Below are 8 crystals that contain germanium with their effective hole mass, effective electron mass and band gap, calculated with optB86b-vdW using VASP 6.6.1. The geometries used here had been relaxed with rVV10 first. The mean atomic mass is not a calculated result. It follows from the formula.

```
crystal        structure  mean atomic mass (u)  hole mass (mₑ)  electron mass (mₑ)  band gap (eV)
Sc2Ge2Te5          P-3m1                    97           0.796                0.53           0.72
Ge2SnPbSe3S           Cm                    93           0.661                0.34           0.77
Ge6Sn2TeSe6S          Cm                    82           0.427                0.29           0.73
Ge4Sn2Pb2SeS7         Cm                    78           0.685                0.34           0.98
GeBiSb3S7           P3m1                    73           0.405                0.22           0.45
InGeSb3S7           P3m1                    65           0.805                0.24           0.57
ScGeSb3S7           P3m1                    59           0.993                0.26           0.70
GeSnS4             P-3m1                    53           0.638                0.41           0.45
```

Averaged over the 3 crystals that contain selenium, the band gap is 0.83 eV. For the others it is 0.58 eV. On the whole, the band gap and the mean atomic mass rise together, though not in every case. Ge4Sn2Pb2SeS7 and Sc2Ge2Te5 go against this. Ge4Sn2Pb2SeS7 has the larger band gap (0.98 eV against 0.72 eV), yet its mean atomic mass is lower (78 u against 97 u).